Listed here are 6 crystals of space group P2/m with their mean nearest-neighbour distance and shear modulus, calculated with PBEsol in SIESTA.

```
crystal,mean nearest-neighbour distance (Å),shear modulus (GPa)
Ti3WO8,1.94,103
Cd3Ni4Ge3,2.43,56
Cu2AgRh,2.64,62
HfCrMo2,2.65,75
NaSbTeSe,3.00,20
BaSrPb4,3.18,16
```

Crystals with a higher shear modulus mostly have a smaller mean nearest-neighbour distance. HfCrMo2 and Cd3Ni4Ge3 go against this tendency. The shear modulus of HfCrMo2 is higher (75 GPa against 56 GPa), yet its mean nearest-neighbour distance is larger (2.65 Å against 2.43 Å). The shear modulus ranges from 16 GPa for BaSrPb4 to 103 GPa for Ti3WO8.